### Table of point defects in crystals that contain silicon with maximum gap near the Fermi level, substitution energy, maximum atomic spin moment and distance to the site's neighbours

Here we collect maximum gap near the Fermi level, substitution energy, maximum atomic spin moment and distance to the site's neighbours of 12 point defects in crystals that contain silicon, each value calculated with r2SCAN+D3(BJ) using the unnamed plane-wave code.

\begin{tabular}{lrrrrrr}
\hline
crystal & crystal structure & defect & max. gap near the Fermi level (eV) & substitution energy (eV) & max. spin moment of an atom (μB) & mean distance to neighbours (Å) \\
\hline
Si3N4 & I-43d & Al-doped, cell of 56 atoms & 4.7 & 1.257 & 0.058 & 1.846 \\
Si2GeN4 & Imma & C-doped, cell of 28 atoms & 1.1 & 3.963 & 0.333 & 1.937 \\
SiO2 & P4\_2/mnm & Re-doped, cell of 48 atoms & 2.6 & 6.673 & 0.530 & 1.942 \\
SrSiO3 & cubic perovskite & H-doped, cell of 40 atoms & 2.6 & 5.984 & 0.160 & 1.951 \\
In2Si2O7 & C2/m & Ti-doped, cell of 44 atoms & 3.4 & -2.820 & 0.761 & 2.076 \\
SiC & P6\_3mc & Mg-doped, cell of 48 atoms & 0.8 & 4.283 & 0.361 & 2.094 \\
SiSe2 & Ibam & V-doped, cell of 36 atoms & 1.0 & -0.292 & 1.109 & 2.339 \\
ZnAg2SiS4 & Pc & As-doped, cell of 32 atoms & 1.5 & 2.153 & 0.270 & 2.456 \\
SiS2 & P2\_1/c & In-doped, cell of 36 atoms & 3.2 & 2.018 & 0.159 & 2.458 \\
CdSiAs2 & I-42d & Ge-doped, cell of 32 atoms & 0.8 & 1.353 & 0.203 & 2.502 \\
CdCu2SiS4 & Pmn2\_1 & Sb-doped, cell of 32 atoms & 0.9 & 2.756 & 0.181 & 2.504 \\
ZnCu2SiS4 & Pmn2\_1 & In-doped, cell of 32 atoms & 0.6 & 1.711 & 0.246 & 2.624 \\
\hline
\end{tabular}

Among these crystals, V-doped SiSe2 shows the largest maximum atomic spin moment (1.109 μB), while Al-doped Si3N4 shows the smallest (0.058 μB). For this set, knowing the maximum atomic spin moment tells us little about the maximum gap near the Fermi level. Defect energies refer to neutral defects, with atoms exchanged with the pure elements.